Below are calculated values of the minimum direct gap and formation energy for 18 crystals of space group P-3m1. The method throughout was PBEsol, run in Quantum ESPRESSO 7.5. No calculation was needed for the mean atomic mass, which is fixed by the formula.

| crystal | minimum direct gap (eV) | formation energy (eV/atom) | mean atomic mass (u) |
|---|---|---|---|
| BaCd2As2 | 0.2 | -0.6330 | 102 |
| YAl2N3 | 1.3 | -1.3103 | 31 |
| ZnBe2N2 | 3.7 | -0.6971 | 22 |
| Ba3SrTa2O9 | 3.5 | -3.0746 | 67 |
| K2BaMgP2O8 | 5.6 | -2.6626 | 31 |
| Rb4TiPtBr12 | 1.3 | -1.3823 | 86 |
| Ba3Ta2PbO9 | 2.6 | -2.7802 | 75 |
| MgZnCdO3 | 1.0 | -1.6997 | 42 |
| ScInN2 | 1.1 | -0.9724 | 47 |
| YGa2InO6 | 2.2 | -2.3003 | 44 |
| Cd2HgF6 | 1.7 | -1.9094 | 60 |
| Cs2TiF6 | 5.1 | -3.3085 | 48 |
| Rb2PtF6 | 2.6 | -2.1712 | 53 |
| Li2ZnO2 | 3.3 | -1.6841 | 22 |
| Sr2CaTe3 | 2.4 | -1.7161 | 100 |
| LaYAl2O6 | 3.7 | -3.2151 | 38 |
| Y2Se3 | 1.5 | -1.7757 | 83 |
| Li2GaRhO4 | 0.6 | -1.4760 | 31 |

Formation energy runs from -3.3085 eV/atom for Cs2TiF6 up to -0.6330 eV/atom for BaCd2As2. Formation energy and minimum direct gap broadly run against each other here: a higher formation energy usually comes with a smaller minimum direct gap. ZnBe2N2 goes against this: its formation energy is higher than that of Y2Se3 (-0.6971 eV/atom against -1.7757 eV/atom), yet its minimum direct gap is larger (3.7 eV against 1.5 eV). Li2ZnO2 and YGa2InO6 are a further exception: Li2ZnO2 has the higher formation energy (-1.6841 eV/atom against -2.3003 eV/atom), yet its minimum direct gap is larger, at 3.3 eV against 2.2 eV. The 3 crystals that contain nitrogen have a mean formation energy of -0.9933 eV/atom, against -2.1193 eV/atom for the others.